**Minimum direct gaps for crystals with the rock-salt structure**

I calculated the minimum direct gaps of 8 crystals with the rock-salt structure with LDA, using GPAW, and put the results in the table below. The structures were relaxed beforehand with PBE, not with the method used for these values. I didn't compute the mean atomic mass. It is simply worked out from the formula.

| crystal | mean atomic mass (u) | minimum direct gap (eV) |
|---|---|---|
| PbS | 120 | 0.31 |
| GeTe | 100 | 0.41 |
| TlI | 166 | 1.99 |
| AgCl | 72 | 2.64 |
| CaS | 36 | 3.05 |
| RbI | 106 | 3.32 |
| NaBr | 51 | 3.68 |
| NaF | 21 | 5.72 |

- NaF has the largest minimum direct gap in the table at 5.72 eV, and PbS has the smallest minimum direct gap at 0.31 eV.
- In general, the mean atomic mass goes down as the minimum direct gap goes up. Where the minimum direct gap is larger, the mean atomic mass tends to be lower.
- One case that doesn't fit is RbI compared with AgCl. The minimum direct gap of RbI is 3.32 eV and that of AgCl is 2.64 eV, but the mean atomic mass of RbI (106 u) is higher than the 72 u of AgCl.